The bulk modulus and Young's modulus in the following table were computed in UPET with PET-OMat-S, for 11 crystals that contain hafnium.

| crystal | structure | bulk modulus (GPa) | Young's modulus (GPa) |
|---|---|---|---|
| Hf2SiGeSe2 | P-4m2 | 99.4 | 167.4 |
| ZrHfTi2N4 | P4/mmm | 257.8 | 351.1 |
| Hf2Ti3B2C3 | Cm | 210.3 | 309.2 |
| Hf3Ga2W3 | R32 | 151.4 | 72.9 |
| HfW5N6 | C2/m | 247.5 | 298.2 |
| ZrHf2Al3Ni3 | Amm2 | 136.1 | 157.8 |
| ZrHfSiGeS2 | P-4m2 | 124.5 | 205.5 |
| Zr2HfAl3Ni3 | Amm2 | 132.4 | 153.2 |
| Y3Hf3CoHg2 | Amm2 | 66.5 | 57.6 |
| HfTaO4 | P-42_1m | 226.7 | 230.7 |
| Hf8Al3Ge | P422 | 114.2 | 154.9 |

There is a general tendency for the bulk modulus and the Young's modulus to rise together, though not in every case. This does not hold for Hf3Ga2W3 and Hf2SiGeSe2. Although Hf3Ga2W3 has a higher bulk modulus, 151.4 GPa against 99.4 GPa, its Young's modulus of 72.9 GPa is lower than the 167.4 GPa of Hf2SiGeSe2. The Young's modulus ranges from 57.6 GPa for Y3Hf3CoHg2 to 351.1 GPa for ZrHfTi2N4.